Using AM05 as implemented in SIESTA, the work function and density of states near the Fermi level were computed for 6 films with (001) faces. The table summarizes these values. Structural relaxation was done separately, with PBE, before the properties were calculated.

| crystal | crystal structure | film | work function (eV) | DOS within 0.2 eV of the Fermi level (states/eV per atom) |
|---|---|---|---|---|
| Fe3Ni2Sb10(001) | – | 8 Å, Ni at the surface | 4.29 | 0.92 |
| ZrSi2(001) | Cmcm | 5.5 Å | 4.06 | 0.50 |
| Al6Co2Cu4Pt3(001) | – | 13 Å, Co at the surface | 3.93 | 0.66 |
| Al6Cu4Ag2Pt3(001) | – | 13 Å, Ag at the surface | 3.31 | 0.31 |
| TiN(001) | rock salt | 12.8 Å | 2.82 | 0.36 |
| HfN(001) | rock salt | 20.4 Å | 1.95 | 0.31 |

In general, the work function is larger where the density of states near the Fermi level is higher, with some exceptions. The comparison of Al6Co2Cu4Pt3(001) with ZrSi2(001) runs against this pattern. Although Al6Co2Cu4Pt3(001) has a higher density of states near the Fermi level (0.66 states/eV per atom versus 0.50 states/eV per atom), its work function of 3.93 eV is smaller than that of ZrSi2(001) (4.06 eV).